## Calculated density, volume per atom and Poisson's ratio across crystals that contain phosphorus

Below are 11 crystals that contain phosphorus. For each one the table gives the density, volume per atom and Poisson's ratio, as calculated with GFN1-xTB in tblite 0.8.0.

```
crystal               density (g/cm³)  volume per atom (Å³)  Poisson's ratio
In3BP4 (P-43m)                  4.447                 22.37            0.342
Al5InAs2P4 (Cm)                 3.259                 22.22            0.303
Al6As5P (Cm)                    3.639                 21.58            0.312
In5AsP3N (Imm2)                 5.079                 24.72            0.352
Ga3InP4 (P-43m)                 4.021                 23.12            0.291
InP (NiAs type)                 5.880                 20.59            0.304
Al5GaAsP5 (Pmm2)                2.788                 21.57            0.281
AlGaAsP (I2_12_12_1)            3.788                 22.21            0.279
In5As2P3 (I-4m2)                5.001                 27.12            0.356
Al5As2P3 (Cm)                   2.926                 21.43            0.285
InB3P4 (I-42m)                  3.708                 15.18            0.278
```

Crystals with a higher Poisson's ratio tend to have a larger volume per atom as well, though there are exceptions. Exceptions exist. Take InP: its Poisson's ratio, 0.304, is higher than that of AlGaAsP, 0.279. Yet its volume per atom, 20.59 Å³, is smaller than that of AlGaAsP, 22.21 Å³.

These results do not show which of the crystals can be made, and some of them have only ever existed on paper.